Density and mean nearest-neighbour distance across a set of crystals that contain silicon

For 13 crystals that contain silicon, the table gives density and mean nearest-neighbour distance as calculated with rev-vdW-DF2 in CP2K. The column of mean atomic mass follows from the formula alone.

| crystal | mean atomic mass (u) | density (g/cm³) | mean nearest-neighbour distance (Å) |
|---|---|---|---|
| NbPdW2Si5 (Cm) | 78.60 | 9.017 | 2.5949 |
| NbVW2Si5 (Cm) | 72.44 | 8.481 | 2.6361 |
| Co4Si3Ge (R3) | 49.08 | 7.276 | 2.3229 |
| HgSiB2C (Pmn2_1) | 52.46 | 6.323 | 1.9016 |
| Ti2SiGe (Pmmm) | 49.11 | 5.273 | 2.6261 |
| SiGe5N8 (I-4) | 35.95 | 5.256 | 1.8237 |
| TiV4Si3 (I4/mcm) | 41.99 | 5.232 | 2.4620 |
| SiGe5 (Imm2) | 65.21 | 4.617 | 2.4559 |
| Si6Ge2Sn3C (Cm) | 56.83 | 4.200 | 2.3451 |
| Si3GeC (R3m) | 33.78 | 3.295 | 2.1366 |
| SiC (wurtzite) | 20.05 | 3.178 | 1.8913 |
| SrAlSiH (P3m1) | 35.92 | 3.155 | 2.1180 |
| TiSi2O6 (C222) | 22.23 | 2.340 | 1.6478 |

On the whole, the crystals with a higher density are also those with a higher mean atomic mass, with some exceptions. Against the trend, the mean atomic mass of Co4Si3Ge (49.08 u) is lower than that of SiGe5 (65.21 u), even though the density of Co4Si3Ge is higher, 7.276 g/cm³ against 4.617 g/cm³. Why is SiGe5 less dense than Co4Si3Ge despite its heavier atoms? Its volume per atom is 23.45 Å³, against 11.20 Å³ for Co4Si3Ge, and since density is mean atomic mass over volume per atom, this larger volume is the reason. Of the crystals in the table, NbPdW2Si5 has the highest density, 9.017 g/cm³, and TiSi2O6 the lowest density, 2.340 g/cm³.